### Crystals that contain chromium: maximum atomic spin moments

Below are the maximum atomic spin moments of 19 crystals that contain chromium. We calculated them with r2SCAN, using VASP. The calculations used structures already relaxed with a different method, PBE+U. Unlike the other values, the mean atomic mass is simply worked out from the formula.

| crystal | max. spin moment of an atom (μB) | mean atomic mass (u) |
|---|---|---|
| V3CrHgO10 (C2/m) | 1.48 | 38 |
| K2Cr2Pb2O7 (P-3) | 1.79 | 55 |
| Li2CrBeO4 (C222_1) | 1.88 | 17 |
| La2TiCrO7 (Cmc2_1) | 1.99 | 45 |
| KLaCrO4 (Cmme) | 2.11 | 42 |
| BaCr3NiO8 (R-3m) | 2.31 | 37 |
| Ca2CrReO6 (Fm-3m) | 2.59 | 41 |
| RbK2CrO3 (C2/m) | 2.66 | 38 |
| Cr2RhP2O10 (P2_1/c) | 2.75 | 29 |
| LuCrO3 (Pnma) | 2.79 | 55 |
| Li4TiCr3O8 (C2/m) | 2.85 | 22 |
| MgCrF5 (C2/c) | 2.86 | 24 |
| Na2CrF5 (C2/c) | 2.87 | 24 |
| LiCr2F7 (C2/c) | 2.88 | 24 |
| SrNb2Cr2O9 (Cmc2_1) | 2.91 | 37 |
| BaYCr3O7 (Cmm2) | 2.91 | 41 |
| CrSnB2O6 (P-1) | 2.94 | 29 |
| TaCrCuO4 (P4_122) | 3.71 | 51 |
| Cr5AlFe6O16 (Cm) | 4.02 | 31 |

The maximum atomic spin moment ranges from 1.48 μB for V3CrHgO10 to 4.02 μB for Cr5AlFe6O16. These crystals show no clear relation between mean atomic mass and maximum atomic spin moment. Take the averages. The 3 crystals that contain potassium come to 2.19 μB in maximum atomic spin moment, and the rest to 2.73 μB. A calculation cannot show that a crystal can be made. Some of those listed exist only on paper.